### Results for films that contain hafnium: surface energy, minimum direct gap, mean nearest-neighbour distance and ionisation energy

The surface energy, minimum direct gap, mean nearest-neighbour distance and ionisation energy of 12 films that contain hafnium were obtained from PBEsol calculations performed with GPAW 26.7.0 and are collected in the table.

```
crystal         crystal structure    film  surface energy (J/m²)  minimum direct gap (eV)  mean nearest-neighbour distance (Å)  ionisation energy (eV)
HfO2(001)                    Pbca  10.1 Å                   1.84                    3.350                                 2.05                   7.232
HfSiC2(11-20)                 R3m   8.2 Å                   1.65                    0.828                                 1.93                   3.843
ZrHfO4(001)                P2_1/c   8.0 Å                   1.54                    3.369                                 2.01                   6.389
HfGeN2O(010)                   Cc  12.3 Å                   1.46                    1.908                                 1.83                   4.879
Y2HfO5(001)                  Cmcm  16.1 Å                   1.39                    3.316                                 2.09                   4.405
HfGeO4(001)                  P2/c   4.9 Å                   1.20                    2.630                                 1.91                   5.785
HfTiO4(110)                I4_1md   7.1 Å                   1.13                    2.622                                 1.91                   7.599
ZrHfS4(010)                P2_1/m   7.5 Å                   0.85                    1.239                                 2.43                   5.601
HfGeTe4(110)               Cmc2_1   7.7 Å                   0.62                    0.633                                 2.71                   4.848
BaHfTe3(100)                 Pnma   8.0 Å                   0.38                    0.924                                 2.88                   5.453
Cs2HfS3(010)               P2_1/m   5.8 Å                   0.32                    1.777                                 2.70                   4.224
RbHfAgTe3(001)             P2_1/m  10.0 Å                   0.28                    0.747                                 2.91                   5.030
```

- Among the crystals listed, the mean nearest-neighbour distance is largest for RbHfAgTe3(001), at 2.91 Å, and smallest for HfGeN2O(010), at 1.83 Å.
- Crystals with a higher surface energy tend to have a smaller mean nearest-neighbour distance.
- A departure from this tendency is seen for HfO2(001) and HfGeO4(001). Although the surface energy of HfO2(001) (1.84 J/m²) is higher than that of HfGeO4(001) (1.20 J/m²), its mean nearest-neighbour distance is larger, at 2.05 Å against 1.91 Å.